**Crystals of space group Pm that contain ruthenium: volume per atom, lattice parameter b, lattice parameter c and density from calculation**

For 6 crystals of space group Pm that contain ruthenium, the volume per atom, lattice parameter b, lattice parameter c and density were calculated with PBEsol in SIESTA, and the table gathers the results.

| crystal | volume per atom (Å³) | b (Å) | c (Å) | density (g/cm³) |
|---|---|---|---|---|
| Pt2Ru2Si3Ge | 14.4 | 3.1908 | 6.4309 | 10.78 |
| Ni2PtRuSi2Ge2 | 13.8 | 3.2480 | 6.1799 | 9.24 |
| Ni2PtRuSi4 | 13.1 | 3.1519 | 6.1258 | 8.33 |
| Al2RhRu | 13.2 | 4.2144 | 7.2979 | 8.09 |
| CoNi2RuB4 | 8.3 | 3.0538 | 5.4249 | 8.05 |
| NiPd2RuSi4 | 13.6 | 3.1128 | 6.2435 | 7.42 |

A larger lattice parameter c generally goes with a larger lattice parameter b here, although individual crystals may not follow it. Pt2Ru2Si3Ge and Ni2PtRuSi2Ge2 do not fit the pattern. The lattice parameter c of Pt2Ru2Si3Ge, 6.4309 Å, is larger than that of Ni2PtRuSi2Ge2, 6.1799 Å, but its lattice parameter b is smaller: 3.1908 Å versus 3.2480 Å. The largest lattice parameter b in the table belongs to Al2RhRu, at 4.2144 Å, and the smallest lattice parameter b to CoNi2RuB4, at 3.0538 Å.